# Crystals that contain niobium: Young's modulus and elastic constant C33

Listed below are 16 crystals that contain niobium with their Young's modulus and elastic constant C33, as computed with r2SCAN in the unnamed code.

| crystal | Young's modulus (GPa) | C33 (GPa) |
|---|---|---|
| TiTaNb2C4 (I-4m2) | 543 | 679.15 |
| Hf2TaNbC4 (P4/mmm) | 518 | 629.41 |
| TaNb2CN2 (P-6m2) | 500 | 813.13 |
| HfNbV2N4 (P-6m2) | 464 | 678.12 |
| TaNbMoC2 (R3m) | 380 | 480.36 |
| Cs2TaNbO6 (P4/mmm) | 311 | 364.94 |
| TaNbC2 (P-6m2) | 310 | 746.50 |
| NbGe2 (P6_222) | 283 | 399.07 |
| NbSiC2 (P6_3mc) | 262 | 336.40 |
| NbAl5Ni2 (I4/mmm) | 240 | 245.80 |
| Ta2NbP3 (P-3m1) | 237 | 254.68 |
| ZrNbSi2 (R-3m) | 155 | 178.70 |
| TaNbGe (I4/mmm) | 153 | 371.54 |
| Nb3S4 (P6_3/m) | 137 | 195.03 |
| NaNbO3 (R3c) | 137 | 199.67 |
| Nb3Te4 (P6_3/m) | 95 | 130.66 |

The highest and lowest values of the elastic constant C33 are those of TaNb2CN2 (813.13 GPa) and Nb3Te4 (130.66 GPa). The table shows a tendency for the Young's modulus to rise with the elastic constant C33.

Although TaNbC2 has a higher elastic constant C33 than Hf2TaNbC4 (746.50 GPa and 629.41 GPa), its Young's modulus of 310 GPa is lower than the 518 GPa of Hf2TaNbC4. The mean elastic constant C33 is 614.16 GPa for the 6 crystals that contain carbon and 301.82 GPa for the rest.